In this round I calculated mean nearest-neighbour distance and density for 17 crystals that contain carbon using VASP with PBEsol, and I list the values here. I list the mean atomic mass for reference. It comes from the chemical formula, not from the calculations.

| crystal | mean atomic mass (u) | mean nearest-neighbour distance (Å) | density (g/cm³) |
|---|---|---|---|
| GeSnPb3C3 (Pm) | 106.1 | 2.308 | 8.5 |
| HfTiSiC (R3m) | 66.6 | 2.297 | 7.9 |
| Zr3Hf5C2N6 (Pm) | 79.6 | 2.253 | 11.3 |
| Hf2TaNbC4 (P2/m) | 84.9 | 2.245 | 12.2 |
| TaNb3C4 (Pmm2) | 63.5 | 2.210 | 9.4 |
| Hf2TiCN2 (P3m1) | 74.1 | 2.197 | 11.2 |
| W4CS (I-4m2) | 129.9 | 2.185 | 15.7 |
| Ta4CN3 (R-3m) | 97.2 | 2.178 | 15.1 |
| Cr4GaTlC2 (P-6m2) | 63.3 | 2.155 | 9.0 |
| Si9C (I-4) | 26.5 | 2.130 | 2.5 |
| V3WC4 (P-3m1) | 48.1 | 2.110 | 8.5 |
| Si7C (I-42m) | 26.1 | 2.090 | 2.5 |
| Mn4Fe4CO (Pmmm) | 47.1 | 2.029 | 7.3 |
| HfSi2C3 (I-4m2) | 45.1 | 1.950 | 6.2 |
| Si2SnC3 (I-4m2) | 35.2 | 1.947 | 4.9 |
| TiSi2C3 (I-4m2) | 23.3 | 1.915 | 3.5 |
| NbSi5SnC5 (Pm) | 34.3 | 1.909 | 4.2 |

I see a general tendency for a higher mean atomic mass to go with a larger mean nearest-neighbour distance. The trend does not hold for W4CS and HfTiSiC. Although the mean atomic mass of W4CS is higher (129.9 u compared with 66.6 u), its mean nearest-neighbour distance of 2.185 Å is smaller than the 2.297 Å of HfTiSiC.

Ta4CN3 and TaNb3C4 break the tendency as well. In my results Ta4CN3 has the higher mean atomic mass, 97.2 u against 63.5 u for TaNb3C4, while its mean nearest-neighbour distance of 2.178 Å is smaller than the 2.210 Å I obtained for TaNb3C4. I find the largest mean nearest-neighbour distance for GeSnPb3C3, at 2.308 Å, and the smallest mean nearest-neighbour distance for NbSi5SnC5, at 1.909 Å. Some of these crystals exist only on paper, and calculations of this kind cannot show whether each of them can be made.